**Calculated electron affinity, band gap and ionisation energy of films that contain gallium**

The electron affinity, band gap and ionisation energy below were calculated for 19 films that contain gallium with r2SCAN+rVV10, using VASP. Before these calculations, each structure was relaxed with PBEsol.

```
crystal            crystal structure                    film  electron affinity (eV)  band gap (eV)  ionisation energy (eV)
GaBi(110)                zinc blende                   4.5 Å                     3.8          0.777                   4.548
Ga5Sb4As(010)                     Cm                   8.5 Å                     4.0          0.841                   4.820
Ga4SbAsN2(11-20)                   –  7 Å, Sb at the surface                     4.1          0.763                   4.901
GaInSbP(11-20)                  P3m1                   8.4 Å                     3.9          1.135                   5.037
ScGaO3(10-10)               P6_3/mmc                  11.4 Å                     3.3          1.761                   5.103
GaInSb2(11-20)                  P3m1                   4.5 Å                     3.8          1.465                   5.256
Ga4AsPN2(11-20)                    –   7 Å, P at the surface                     4.4          0.859                   5.293
GaCuSeS(11-20)                  P3m1                   7.7 Å                     4.3          0.956                   5.294
AlGaInAs3(11-20)                P3m1                   6.2 Å                     4.8          0.552                   5.340
AlGaInP3(010)                   Imm2                   7.9 Å                     4.2          1.448                   5.631
GaN(10-10)                  wurtzite                   8.3 Å                     4.0          1.930                   5.894
GaAlN2(11-20)                    R3m                   9.4 Å                     3.5          2.451                   5.945
Al3Ga2AsP4(11-20)                R3m                   3.9 Å                     3.7          2.284                   6.003
Li2Ga2TeS3(11-20)                  –  8 Å, Te at the surface                     4.0          2.086                   6.054
Li2Ga2SeS3(11-20)                  –  8 Å, Se at the surface                     3.9          2.400                   6.291
LiGaS2(11-20)                      –   8 Å, S at the surface                     3.8          2.568                   6.369
Li2AlGaO4(010)                  C2/m                   5.7 Å                     2.8          3.627                   6.458
GaBiO3(11-20)                    R3c                   8.3 Å                     4.0          2.638                   6.679
Ga2O3(100)                      C2/m                  17.9 Å                     4.5          2.867                   7.398
```

- The ionisation energy is highest for Ga2O3(100), at 7.398 eV, and lowest for GaBi(110), at 4.548 eV.
- A higher ionisation energy tends to go with a larger band gap.
- Compare AlGaInAs3(11-20) with GaInSbP(11-20). With 5.340 eV, AlGaInAs3(11-20) has the higher ionisation energy (against 5.037 eV), yet its band gap of 0.552 eV is smaller than the 1.135 eV of GaInSbP(11-20).